The elastic constant C13 and transverse speed of sound given here for 10 crystals of space group I4/mmm were obtained by calculation, using MACE-MPA-0 as implemented in MACE 0.3.16. The mean atomic mass in the table is not a result of the calculations. It follows directly from the chemical formula.

\begin{tabular}{lrrr}
\hline
crystal & C13 (GPa) & transverse speed of sound (km/s) & mean atomic mass (u) \\
\hline
AlPd8 & 136.78 & 2.07 & 97.59 \\
Ta3NbRu4 & 142.87 & 2.25 & 130.00 \\
TaW2 & 224.59 & 2.62 & 182.88 \\
NaIn2 & 18.45 & 1.32 & 84.21 \\
Nb4VN5 & 164.83 & 3.39 & 49.26 \\
Zr2Hf3N5 & 153.98 & 3.40 & 78.80 \\
SrMnIn2 & 26.08 & 1.72 & 93.05 \\
SnPb4Se2S3 & 17.66 & 1.78 & 120.16 \\
Pb5Se4S & 17.37 & 1.69 & 138.39 \\
Zr3RuN4 & 149.36 & 3.50 & 53.85 \\
\hline
\end{tabular}

Of all crystals in the table, TaW2 has the highest elastic constant C13 (224.59 GPa) and Pb5Se4S the lowest (17.37 GPa). In most cases, a crystal whose transverse speed of sound is higher also has an elastic constant C13 that is higher, although there are exceptions. Not every pair follows the trend. Zr3RuN4, whose transverse speed of sound is higher than that of TaW2 (3.50 km/s versus 2.62 km/s), has an elastic constant C13 of 149.36 GPa, which is lower than the 224.59 GPa found for TaW2. If the table is split into the 3 crystals that contain nitrogen and the rest, the mean elastic constant C13 is 156.06 GPa for the first group and 83.40 GPa for the second.